Listed below are 6 crystals of space group P-62m that contain phosphorus together with their formation energy and lattice parameter a. These quantities were computed at the PBE+D3(BJ) level, and VASP 6.6.1 was used for all calculations.

```
crystal      formation energy (eV/atom)   a (Å)
BaNaP                           -0.8274  7.8655
Al2GaB3P3N3                     -0.3295  5.4928
AlGa2B3P3N3                     -0.2016  5.5171
AlB5P6                           0.1223  5.7583
ScB5P6                           0.1996  5.8896
InB5P6                           0.2346  5.8389
```

When the formation energy is compared with the lattice parameter a, no clear pattern emerges.